The table lists the density and mean nearest-neighbour distance of 9 crystals of space group P3m1, calculated with PBEsol in VASP 6.6.1. The column of mean atomic mass is obtained directly from the composition. Whether each of these crystals can actually be made is not determined by such calculations, and some are known only on paper.

| crystal | mean atomic mass (u) | density (g/cm³) | mean nearest-neighbour distance (Å) |
|---|---|---|---|
| Ta3NbC2 | 109.96 | 13.4 | 2.179 |
| CuAgPdSb | 99.90 | 9.7 | 2.670 |
| TiNbWC3 | 60.11 | 9.6 | 2.172 |
| TaNb2N3 | 68.13 | 8.8 | 1.971 |
| HgSnPbSe3 | 127.24 | 8.2 | 2.928 |
| MgCdHg8Se10 | 126.56 | 7.3 | 2.647 |
| CdHg3S4 | 105.30 | 6.9 | 2.542 |
| La5YO9 | 61.83 | 6.6 | 2.376 |
| MgZn7O8 | 38.12 | 5.3 | 1.973 |

- The mean nearest-neighbour distance is largest for HgSnPbSe3 and smallest for TaNb2N3, at 2.928 Å and 1.971 Å respectively.
- Crystals with a larger mean nearest-neighbour distance tend to have a higher mean atomic mass.
- An exception is CuAgPdSb: its mean nearest-neighbour distance is larger than that of Ta3NbC2 (2.670 Å against 2.179 Å), yet its mean atomic mass is lower (99.90 u against 109.96 u).
- Similar mean nearest-neighbour distance does not imply similar mean atomic mass: Ta3NbC2 and TiNbWC3 have values of mean nearest-neighbour distance of 2.179 Å and 2.172 Å, yet values of mean atomic mass of 109.96 u and 60.11 u.